**Calculated net spin moment per atom, mean nearest-neighbour distance and density of crystals of space group I4/mmm**

This table gives calculated net spin moment per atom, mean nearest-neighbour distance and density for 10 crystals of space group I4/mmm. The calculations used r2SCAN and were run in VASP 6.6.1.

| crystal | net moment per atom (μB) | mean nearest-neighbour distance (Å) | density (g/cm³) |
|---|---|---|---|
| Eu2HgTe2Se | 2.2 | 3.06 | 7.3 |
| Mn4Pt5 | 2.0 | 2.73 | 14.6 |
| FeCo2Pd | 1.8 | 2.59 | 9.4 |
| TiCr2Ga5 | 0.8 | 2.64 | 6.9 |
| CoPd8 | 0.6 | 2.71 | 11.4 |
| Ba3Ru2O7 | 0.4 | 2.20 | 7.0 |
| Sr3Ru2O7 | 0.3 | 2.12 | 6.1 |
| Ca3Ru2O7 | 0.3 | 2.06 | 4.9 |
| Zr4CrC2N3 | 0.3 | 2.20 | 6.7 |
| Li6VBr4Cl4 | 0.2 | 2.57 | 3.1 |

As a rule, though with some exceptions, the net spin moment per atom is larger for crystals whose density is higher. Against this tendency, the net spin moment per atom of CoPd8 is smaller than that of Eu2HgTe2Se, 0.6 μB as opposed to 2.2 μB, even though CoPd8 has the higher density of the two (11.4 g/cm³ as opposed to 7.3 g/cm³). The 3 crystals that contain ruthenium have a mean net spin moment per atom of 0.3 μB, compared with 1.1 μB for the rest.